### Table of elastic constant C44 and bulk modulus for crystals of three elements

I calculated the elastic constant C44 and bulk modulus of 13 crystals of three elements with PET-OMat-S, using UPET, and collect the results in the table below.

| crystal | structure | C44 (GPa) | bulk modulus (GPa) |
|---|---|---|---|
| Sc2TlBi3 | P-6m2 | 7 | 33.2 |
| Y4GaN5 | R3m | 22 | 110.8 |
| InAg6Sn | Fm-3m | 25 | 74.5 |
| CuAgPt | P3m1 | 38 | 151.0 |
| Al6Co2Ni | P-3m1 | 43 | 112.0 |
| YPtBi | half-Heusler | 45 | 79.3 |
| Ni2AsP | P-6m2 | 55 | 149.8 |
| TaNbN | P4/nmm | 69 | 248.2 |
| Nb2Al3Pt | P6_3/mmc | 94 | 157.5 |
| Zn2Fe3Ni5 | P4/mmm | 110 | 161.4 |
| ZrRuC | P-62m | 137 | 229.3 |
| Zr4HfN5 | R-3m | 159 | 238.7 |
| Ta4MoC5 | R-3m | 218 | 318.4 |

The calculated bulk modulus is lowest for Sc2TlBi3, with 33.2 GPa, and highest for Ta4MoC5, with 318.4 GPa. I observe a general tendency for the bulk modulus to be higher in crystals whose elastic constant C44 is higher, with some exceptions. I find a departure from this tendency in YPtBi and CuAgPt. The elastic constant C44 is 45 GPa for YPtBi and 38 GPa for CuAgPt, so it is higher for YPtBi, yet the bulk modulus of YPtBi, 79.3 GPa, is lower than the 151.0 GPa of CuAgPt.